# Table of electron affinity, band gap and ionisation energy: films with (001) faces

Calculated values of electron affinity, band gap and ionisation energy follow for 9 films with (001) faces. Method: r2SCAN. Program: VASP 6.6.1. Relaxation of the structures was done first, with PBEsol.

| crystal | crystal structure | film | electron affinity (eV) | band gap (eV) | ionisation energy (eV) |
|---|---|---|---|---|---|
| SiGe(001) | C2/m | 6.7 Å, H-capped | 3.456 | 1.72 | 5.2 |
| CaSe(001) | rock salt | 8.8 Å | 2.306 | 2.66 | 5.0 |
| CO2(001) | P4_12_12 | 7.0 Å | 3.564 | 6.01 | 9.6 |
| GeSnO4(001) | P-42_1m | 6.1 Å | 6.384 | 1.90 | 8.3 |
| NbGaO4(001) | C2/m | 18.9 Å | 3.477 | 3.73 | 7.2 |
| TiO2(001) | P4_2/mnm | 7.4 Å | 4.020 | 1.93 | 5.9 |
| Si3Ge2(001) | C2/m | 16.0 Å, H-capped | 3.687 | 1.18 | 4.9 |
| ZnO(001) | rock salt | 17.1 Å | 3.862 | 1.40 | 5.3 |
| Li3AgHN(001) | – | 10 Å, Ag at the surface | 3.351 | 1.42 | 4.8 |

On the whole, the band gap is larger where the ionisation energy is higher. One exception: GeSnO4(001) has a higher ionisation energy than CaSe(001), 8.3 eV against 5.0 eV, but a smaller band gap, 1.90 eV against 2.66 eV.